Crystals of space group C2/c: mean nearest-neighbour distance, density, minimum direct gap and effective electron mass from calculation

The table below lists the mean nearest-neighbour distance, density, minimum direct gap and effective electron mass of 11 crystals of space group C2/c, all calculated with PBEsol in VASP.

<table>
<tr><th>crystal</th><th>mean nearest-neighbour distance (Å)</th><th>density (g/cm³)</th><th>minimum direct gap (eV)</th><th>electron mass (mₑ)</th></tr>
<tr><td>VPO5</td><td>1.6111</td><td>3.38</td><td>1.29</td><td>0.921</td></tr>
<tr><td>LuAlSi2O7</td><td>1.7029</td><td>4.95</td><td>4.30</td><td>0.427</td></tr>
<tr><td>LuScSi2O7</td><td>1.7261</td><td>4.86</td><td>4.54</td><td>2.638</td></tr>
<tr><td>ZnCdSi2O6</td><td>1.7298</td><td>4.84</td><td>2.63</td><td>0.378</td></tr>
<tr><td>SrZnSi2O6</td><td>1.7549</td><td>4.35</td><td>4.09</td><td>0.390</td></tr>
<tr><td>MgZnGe2O6</td><td>1.8060</td><td>4.97</td><td>2.56</td><td>0.306</td></tr>
<tr><td>ThTi2O6</td><td>1.9544</td><td>6.53</td><td>3.34</td><td>2.791</td></tr>
<tr><td>CaSn2O5</td><td>2.0121</td><td>5.30</td><td>1.61</td><td>0.287</td></tr>
<tr><td>BiSbO4</td><td>2.0200</td><td>8.37</td><td>2.76</td><td>0.708</td></tr>
<tr><td>Ba2ZnO3</td><td>2.1962</td><td>6.33</td><td>2.90</td><td>0.357</td></tr>
<tr><td>YIn2N3</td><td>2.3110</td><td>7.58</td><td>1.10</td><td>0.137</td></tr>
</table>

With 8.37 g/cm³, BiSbO4 shows the highest density in the table, while the lowest density, 3.38 g/cm³, belongs to VPO5. In most cases, a higher density goes together with a larger mean nearest-neighbour distance.

This does not hold for LuAlSi2O7 compared with SrZnSi2O6. With a higher density, 4.95 g/cm³ versus 4.35 g/cm³, LuAlSi2O7 nonetheless has a smaller mean nearest-neighbour distance, 1.7029 Å versus 1.7549 Å. A mean density of 4.75 g/cm³ is found for the 4 entries that contain silicon, while the remaining entries give 6.07 g/cm³.